### Computed density and mean nearest-neighbour distance of selected crystals of space group P3m1

For 13 crystals of space group P3m1, the density and mean nearest-neighbour distance given below were obtained from SevenNet-l3i5+D3(BJ) calculations performed in SevenNet. The mean atomic mass requires no calculation, since it is fixed by the chemical formula.

| crystal | density (g/cm³) | mean atomic mass (u) | mean nearest-neighbour distance (Å) |
|---|---|---|---|
| HfSi3O8 | 2.7 | 33 | 1.641 |
| BaSr4Ta2Nb2O15 | 6.4 | 53 | 2.079 |
| Al3AsP2 | 2.9 | 36 | 2.368 |
| Mg2Zn2SeS3 | 3.4 | 44 | 2.394 |
| LaAgSO | 5.7 | 74 | 2.406 |
| Ga2SeS | 4.5 | 63 | 2.412 |
| AlIn3P4 | 4.2 | 62 | 2.476 |
| Al2Ga5InSe8 | 4.7 | 72 | 2.488 |
| PtSnSe2S2 | 7.1 | 89 | 2.553 |
| GaIn3Se4 | 5.3 | 91 | 2.610 |
| TiSnSe4 | 5.7 | 80 | 2.639 |
| GaIn3Te2Se2 | 5.5 | 103 | 2.702 |
| CdPb2I6 | 6.0 | 143 | 3.162 |

Crystals with a higher mean atomic mass tend to have a larger mean nearest-neighbour distance. LaAgSO and AlIn3P4 depart from this tendency. LaAgSO has the higher mean atomic mass (74 u against 62 u), yet its mean nearest-neighbour distance (2.406 Å) is smaller than that of AlIn3P4 (2.476 Å). The smallest mean nearest-neighbour distance in the table is that of HfSi3O8 (1.641 Å), and the largest mean nearest-neighbour distance is that of CdPb2I6 (3.162 Å).